The table holds 14 crystals that contain magnesium. It lists their refractive index and effective electron mass. The unnamed code was used to compute these with r2SCAN.

| crystal | structure | long-wavelength refractive index | electron mass (mₑ) |
|---|---|---|---|
| MgZn2O3 | P3m1 | 1.9 | 0.265 |
| Ca2LiMg2B3N6 | Fmmm | 2.1 | 0.400 |
| MgZn4O5 | Imm2 | 2.0 | 0.235 |
| MgSiAs2 | I-42d | 2.9 | 0.346 |
| Mg2Zn2CdSe5 | Imm2 | 2.3 | 0.163 |
| MgZn4S5 | Imm2 | 2.2 | 0.212 |
| MgZn4S2O3 | Cm | 2.2 | 0.217 |
| Mg2PbTe2Se | Cm | 2.5 | 0.587 |
| MgO | rock salt | 1.7 | 0.366 |
| MgZn3Te2Se2 | C2 | 2.5 | 0.140 |
| MgHfSe3 | R-3 | 2.8 | 0.926 |
| Mg2Cd2TeS3 | Cm | 2.2 | 0.215 |
| Ca2MgSe3 | Cc | 2.0 | 0.293 |
| SrMgC4 | Cmmm | 1.9 | 0.503 |

There is no clear trend of the refractive index with the effective electron mass in this table. Consider the 6 crystals that contain zinc. On average their effective electron mass is 0.205 mₑ. The other crystals average 0.455 mₑ.